Listed here are 10 point defects in crystals that contain magnesium together with their gap between filled and empty levels and maximum shift of a host atom. The values were computed with LDA in SIESTA.

```
crystal    crystal structure                                                                 defect  gap between filled and empty levels (eV)  max. shift of a host atom (Å)
MgCd2S3                 P3m1                    S vacancy (next to 1 Cd and 3 Mg), cell of 23 atoms                                     1.728                           0.78
MgTe                    Imm2  Te vacancy, +0.5% biaxial strain in the (110) plane, cell of 31 atoms                                     1.891                           0.47
KMgF3       cubic perovskite                                           Mg vacancy, cell of 39 atoms                                     0.000                           0.09
Mg2Ge           antifluorite                                      Cu interstitial, cell of 25 atoms                                     0.000                           0.02
MgZnCdTe3               P3m1                   Te vacancy (next to 1 Cd and 3 Zn), cell of 23 atoms                                     1.264                           1.14
MgZn2O3               Cmc2_1                              O vacancy (site 3 of 3), cell of 23 atoms                                     2.022                           0.25
Mg8SiGe3               Pm-3m                                      Ge interstitial, cell of 25 atoms                                     0.000                           0.07
MgHgTe2                  R3m            Hg-on-Te antisite (next to 1 Hg and 3 Mg), cell of 28 atoms                                     0.551                           1.50
MgSe               rock salt                                      Cu interstitial, cell of 33 atoms                                     0.000                           0.24
MgZnF4                  Cmmm    Zn vacancy, −2% biaxial strain in the (001) plane, cell of 23 atoms                                     0.000                           0.14
```

A larger maximum shift of a host atom mostly goes together with a larger gap between filled and empty levels in this table. Compared with the O vacancy in MgZn2O3, the Hg-on-Te antisite in MgHgTe2 has a larger maximum shift of a host atom, 1.50 Å against 0.25 Å. Its gap between filled and empty levels, however, is smaller: 0.551 eV against 2.022 eV. Another exception is found for the Te vacancy in MgZnCdTe3 and the Te vacancy in MgTe. Although the Te vacancy in MgZnCdTe3 has the larger maximum shift of a host atom (1.14 Å, against 0.47 Å for the Te vacancy in MgTe), its gap between filled and empty levels of 1.264 eV is smaller than that of the Te vacancy in MgTe, which is 1.891 eV. The largest maximum shift of a host atom in the table is that of the Hg-on-Te antisite in MgHgTe2, at 1.50 Å, and the smallest is that of the Cu interstitial in Mg2Ge, at 0.02 Å. For the 3 entries that contain tellurium, the mean maximum shift of a host atom comes to 1.04 Å. The rest of the table averages 0.23 Å.